### Refractive index, elastic constant C11 and birefringence across crystals that contain bromine

The table below lists refractive index, elastic constant C11 and birefringence for 9 crystals that contain bromine. All values are calculated, using PBE in Quantum ESPRESSO 7.5.

```
crystal	long-wavelength refractive index	C11 (GPa)	birefringence, extraordinary less ordinary index
SrBr2 (fluorite)	1.8	57.2	0.000
LiBr (wurtzite)	1.7	29.0	0.009
BaBr2 (fluorite)	1.8	43.8	0.000
Na4BrCl3 (I4/mmm)	1.6	44.1	0.000
CsRbSnBr6 (F-43m)	1.8	12.6	0.000
NaBr (rock salt)	1.7	38.5	0.000
CsTlBr2 (P-3m1)	1.8	17.4	-0.003
Cs2IBr (P4/mmm)	1.8	23.9	0.006
LiBr (rock salt)	1.8	42.6	0.000
```

The elastic constant C11 ranges from 12.6 GPa for CsRbSnBr6 to 57.2 GPa for SrBr2. There is no clear trend between elastic constant C11 and refractive index in these crystals. Of these crystals, 3 contain caesium. Their mean elastic constant C11 is 18.0 GPa, against 42.5 GPa for the rest.